## Calculated longitudinal speed of sound and formation energy for crystals of space group Pm

I ran MACE-MPA-0 calculations in MACE for 15 crystals of space group Pm and collected their longitudinal speed of sound and formation energy in the table below.

```
crystal,longitudinal speed of sound (km/s),formation energy (eV/atom)
Mg3Zn5Te8,3.739,-0.6394
Fe2CoNiB4,7.642,-0.3267
Co6Ni2Si3Ge,6.484,-0.4056
SiGePb2O8,5.761,-1.4976
Co2NiIrGe4,4.849,-0.2715
Al2Ni2CuAg5,4.001,0.1190
WMoSbAsP2,5.094,-0.1309
Si6SnC,6.360,0.1783
TiNbWN3,7.370,-0.9718
ZrTi2PtSi4,5.701,-0.6470
MgZnGa2In2O8,6.225,-1.9760
Na10In2Se7S,3.233,-1.0076
SnPbTeS,2.510,-0.3832
Mg3ZnCd2O6,5.526,-1.9914
HfCdFe2Re2,4.342,0.0340
```

No crystal in the table exceeds Si6SnC in formation energy (0.1783 eV/atom), and none falls below Mg3ZnCd2O6 (-1.9914 eV/atom). Comparing formation energy with longitudinal speed of sound across these crystals gives no recognisable trend. Taking only the 3 crystals that contain oxygen, I get a mean formation energy of -1.8217 eV/atom, compared with -0.3710 eV/atom for all other entries. These calculations do not show whether all of these crystals can be made. Some of them exist only on paper.